Table of longitudinal speed of sound, elastic constant C33 and density for crystals that contain barium

This table gives longitudinal speed of sound, elastic constant C33 and density for 11 crystals that contain barium. The values are not measured. They were calculated with MACE-MPA-0, using MACE 0.3.16.

```
crystal    structure  longitudinal speed of sound (km/s)  C33 (GPa)  density (g/cm³)
BaAuBi      P6_3/mmc                                 2.6      44.90            9.014
BaAu2SnO4      P-3m1                                 3.2     160.73            7.574
Ba2TaNbO6     P4/mmm                                 5.9     293.25            7.519
Ba2RuPbO6     P4/mmm                                 4.9     168.28            7.415
BaCaHf2O6       P4mm                                 5.5     223.29            7.205
BaAl2PbO6     P4/mmm                                 5.3     192.38            6.936
Ba2RuSnO6     P4/mmm                                 5.9     229.03            6.928
Ba2NbBiO6     P4/mmm                                 5.0     209.95            6.818
BaCa3Sb2O       I4mm                                 4.1      61.91            4.281
BaAl2P2     P6_3/mmc                                 5.9     122.62            3.464
BaLi9Co2      P6/mmm                                 3.7      18.71            2.271
```

Of all crystals in the table, Ba2TaNbO6 has the highest elastic constant C33 and BaLi9Co2 the lowest. When the crystals are compared by longitudinal speed of sound, those with a higher longitudinal speed of sound mostly also have a higher elastic constant C33. BaAl2P2 and Ba2NbBiO6 do not follow this tendency. BaAl2P2 has the higher longitudinal speed of sound (5.9 km/s against 5.0 km/s), but its elastic constant C33 is lower (122.62 GPa against 209.95 GPa). A further exception is BaCa3Sb2O compared with BaAu2SnO4. The longitudinal speed of sound of BaCa3Sb2O is higher (4.1 km/s versus 3.2 km/s), while its elastic constant C33 is lower (61.91 GPa versus 160.73 GPa). The mean elastic constant C33 is 192.35 GPa for the 8 crystals that contain oxygen and 62.08 GPa for the crystals that do not.